### Crystals of space group Fd-3m that contain germanium: density and lattice parameter a

Calculated density and lattice parameter a for 6 crystals of space group Fd-3m that contain germanium. Method PBE, program VASP.

| crystal | density (g/cm³) | a (Å) |
|---|---|---|
| CuGe | 7.28 | 6.287 |
| PdGe | 9.09 | 8.059 |
| MoGe | 8.70 | 6.365 |
| GeN | 5.82 | 5.824 |
| TiGe | 5.98 | 6.443 |
| PtGe | 13.28 | 6.447 |

Where the lattice parameter a is larger, the density is mostly higher too. Exception: PdGe has the larger lattice parameter a (8.059 Å vs 6.447 Å for PtGe), but its density is lower (9.09 g/cm³ vs 13.28 g/cm³). The lattice parameter a of MoGe (6.365 Å) is close to that of PtGe (6.447 Å), but their density values are 8.70 g/cm³ and 13.28 g/cm³.